Sheets that contain silicon: mean nearest-neighbour distance and band gap

Here 6 sheets that contain silicon are compared by their mean nearest-neighbour distance and band gap, each value calculated with PBE as implemented in the unnamed plane-wave code.

| crystal | mean nearest-neighbour distance (Å) | band gap (eV) |
|---|---|---|
| MgSiTe3 | 2.79 | 0.00 |
| Si4SeS7 | 2.16 | 3.18 |
| SiSe2 | 2.30 | 2.67 |
| MgSiSe3 | 2.54 | 0.00 |
| HfVSiGeTe8 | 2.69 | 0.39 |
| MgSiS3 | 2.38 | 0.00 |

As a rule, though not without exceptions, a larger band gap goes with a smaller mean nearest-neighbour distance in this table. HfVSiGeTe8 runs against this trend. Its band gap is larger than that of MgSiS3 (0.39 eV against 0.00 eV), yet its mean nearest-neighbour distance is larger (2.69 Å against 2.38 Å). Reading down the column, MgSiTe3 has the largest mean nearest-neighbour distance, 2.79 Å, and Si4SeS7 the smallest, 2.16 Å.